Calculated effective hole mass, effective electron mass and minimum direct gap of crystals that contain carbon

The table below holds 11 crystals that contain carbon. Its columns give the effective hole mass, effective electron mass and minimum direct gap. The values come from calculations with mBJ in VASP. These calculations use structures that were relaxed with r2SCAN. The mean atomic mass is not a calculated result. It follows directly from the formula.

| crystal | hole mass (mₑ) | electron mass (mₑ) | minimum direct gap (eV) | mean atomic mass (u) |
|---|---|---|---|---|
| Li4GeCO6 (C2) | 2.7 | 2.3 | 6.860 | 17 |
| Si4SnC5 (R3m) | 0.6 | 0.4 | 3.100 | 29 |
| ZnSe3C (R-3c) | 0.6 | 0.4 | 1.079 | 63 |
| SnH5CI3N2 (Amm2) | 0.1 | 0.3 | 1.180 | 45 |
| ZrSiC2 (R3m) | 0.8 | 0.5 | 1.558 | 36 |
| CaHgC2O6 (R-3) | 2.2 | 1.1 | 4.754 | 36 |
| Si7PbC8 (F-43m) | 0.6 | 0.4 | 2.154 | 31 |
| Si2CO6 (C2) | 3.3 | 0.6 | 8.877 | 18 |
| TiSiC2 (P6_3mc) | 1.7 | 0.8 | 1.754 | 25 |
| Si7SnC8 (F-43m) | 0.6 | 0.4 | 2.172 | 26 |
| ZnCO3 (R-3c) | 2.0 | 0.9 | 6.732 | 25 |

The effective electron mass and the effective hole mass tend to go together. A larger effective electron mass mostly comes with a larger effective hole mass. Compare CaHgC2O6 with Si2CO6. The effective electron mass of CaHgC2O6 is larger, 1.1 mₑ against 0.6 mₑ. But the effective hole mass of CaHgC2O6 is smaller, 2.2 mₑ against 3.3 mₑ. Among the crystals that contain oxygen, 4 in all, the mean effective hole mass is 2.5 mₑ. Among the remaining ones it is 0.7 mₑ. The range of the effective hole mass runs from 0.1 mₑ for SnH5CI3N2 to 3.3 mₑ for Si2CO6.